Using VASP with PBEsol, we obtained the mean nearest-neighbour distance, density and density of states near the Fermi level of 15 crystals that contain oxygen, listed in the table below. The mean atomic mass is not a result of the calculations. It follows directly from the formula.

| crystal | structure | mean nearest-neighbour distance (Å) | density (g/cm³) | mean atomic mass (u) | DOS within 0.2 eV of the Fermi level (states/eV per atom) |
|---|---|---|---|---|---|
| NaZnO4 | P2/m | 1.6682 | 3.9 | 25.4 | 0.7 |
| AgO2 | rutile | 1.6976 | 5.6 | 46.6 | 0.3 |
| Li4MgPbO4 | C2/m | 1.9667 | 4.6 | 32.3 | 0.1 |
| BaFe3O4 | Cmmm | 1.9996 | 5.2 | 46.1 | 0.5 |
| CuScO2 | P4/mmm | 2.0241 | 5.7 | 35.1 | 0.3 |
| AlRuBi2O6 | P4/mmm | 2.0522 | 9.4 | 64.2 | 0.4 |
| Ti2SnN2O | I4mm | 2.0608 | 5.6 | 43.1 | 0.3 |
| ScFeBi2O6 | P4/mmm | 2.0717 | 8.5 | 61.5 | 0.5 |
| CuAuO2 | P-3m1 | 2.1310 | 11.0 | 73.1 | 0.9 |
| Ba2GePbO6 | P4/mmm | 2.1474 | 7.8 | 65.0 | 0.3 |
| Ba2LaIrO6 | R-3 | 2.1628 | 7.6 | 70.2 | 0.4 |
| ZnCdO2 | R-3m | 2.2058 | 7.7 | 52.4 | 0.0 |
| Ba2TaPbO6 | P4/mmm | 2.2309 | 8.2 | 75.9 | 0.1 |
| Ni2SeO | P4/mmm | 2.2709 | 7.3 | 53.1 | 0.9 |
| AgAuO2 | P-3m1 | 2.2906 | 10.5 | 84.2 | 0.6 |

No crystal in the table exceeds the mean nearest-neighbour distance of AgAuO2, and none falls below that of NaZnO4. The mean atomic mass and the mean nearest-neighbour distance tend to move together. Where the mean atomic mass is higher, the mean nearest-neighbour distance is mostly larger too. CuAuO2 and Ni2SeO go against this tendency. CuAuO2 has the higher mean atomic mass (73.1 u against 53.1 u), yet its mean nearest-neighbour distance, 2.1310 Å, is smaller than that of Ni2SeO, 2.2709 Å.